This table reports calculated distance to the site's neighbours and change in volume per atom for 11 carbon-doped crystals. The calculations used PET-OMAD-S in UPET.

```
crystal	crystal structure	defect	mean distance to neighbours (Å)	change in volume (%)
V5SiB2	I4/mcm	C-doped, cell of 32 atoms	1.890	-0.7
Cr2N	P-31m	C-doped, cell of 27 atoms	1.931	0.4
SiGe	I-4m2	C-doped, −0.8% biaxial strain in the (001) plane, cell of 30 atoms	2.024	-2.9
Ga5AsP2N2	R3m	C-doped, cell of 30 atoms	2.065	-0.1
InB2As2P	P3m1	C-doped, cell of 24 atoms	2.128	0.0
Si2GeSn	R3m	C-doped, cell of 28 atoms	2.141	-4.2
TaNbVN3	P3m1	C-doped, cell of 24 atoms	2.149	0.4
MoN	P6_3mc	C-doped, cell of 32 atoms	2.152	0.2
AlGaIn4P6	Pm	C-doped, cell of 24 atoms	2.155	-3.7
InN	rock salt	C-doped, cell of 32 atoms	2.324	0.6
AlRe3	Cmcm	C-doped, cell of 24 atoms	2.528	-4.2
```

Sorting the crystals by distance to the site's neighbours does not produce any clear ordering in change in volume per atom. With almost equal distance to the site's neighbours, 2.141 Å for C-doped Si2GeSn and 2.152 Å for C-doped MoN, the two crystals still differ markedly in change in volume per atom, at -4.2 % and 0.2 %. A mean change in volume per atom of 0.3 % is found for the 5 crystals that contain nitrogen, against -2.6 % for the rest.